Films with (110) faces and their calculated work function and net spin moment per atom

For 12 films with (110) faces, we calculated the work function and net spin moment per atom with PBE, using VASP, and collect the results in the following table.

```json
[
  {"crystal": "Nb3Mn2(110)", "crystal structure": "–", "film": "12 Å, Mn at the surface", "work function (eV)": 3.52, "net moment per atom (μB)": 1.4},
  {"crystal": "Mn2ZnNi(110)", "crystal structure": "P4/mmm", "film": "8.3 Å", "work function (eV)": 4.40, "net moment per atom (μB)": 2.0},
  {"crystal": "MnFeNi2(110)", "crystal structure": "Pmmm", "film": "4.2 Å", "work function (eV)": 4.51, "net moment per atom (μB)": 2.1},
  {"crystal": "MnGa(110)", "crystal structure": "P4/mmm", "film": "15.3 Å", "work function (eV)": 4.54, "net moment per atom (μB)": 1.4},
  {"crystal": "VNiSi(110)", "crystal structure": "half-Heusler", "film": "5.8 Å", "work function (eV)": 4.57, "net moment per atom (μB)": 0.1},
  {"crystal": "Mn3Si(110)", "crystal structure": "Fm-3m", "film": "8.0 Å", "work function (eV)": 4.61, "net moment per atom (μB)": 0.9},
  {"crystal": "FeNiPtMo(110)", "crystal structure": "P4mm", "film": "3.8 Å", "work function (eV)": 4.70, "net moment per atom (μB)": 0.9},
  {"crystal": "Fe2CoAu(110)", "crystal structure": "Pmmm", "film": "4.3 Å", "work function (eV)": 4.73, "net moment per atom (μB)": 1.9},
  {"crystal": "ZnFeCo2(110)", "crystal structure": "P4/mmm", "film": "6.1 Å", "work function (eV)": 4.78, "net moment per atom (μB)": 1.4},
  {"crystal": "FeRh(110)", "crystal structure": "CsCl type", "film": "6.4 Å", "work function (eV)": 4.81, "net moment per atom (μB)": 2.1},
  {"crystal": "FeCo(110)", "crystal structure": "CsCl type", "film": "8.0 Å", "work function (eV)": 4.82, "net moment per atom (μB)": 2.2},
  {"crystal": "Ni3Pd2(110)", "crystal structure": "I4/mmm", "film": "7.6 Å", "work function (eV)": 4.96, "net moment per atom (μB)": 0.6}
]
```

No clear trend links the net spin moment per atom to the work function in this table. Averaged over the 5 crystals that contain manganese, the work function is 4.32 eV. For the others, the mean is 4.77 eV. The largest work function in the table belongs to Ni3Pd2(110), with 4.96 eV, and the smallest work function to Nb3Mn2(110), with 3.52 eV.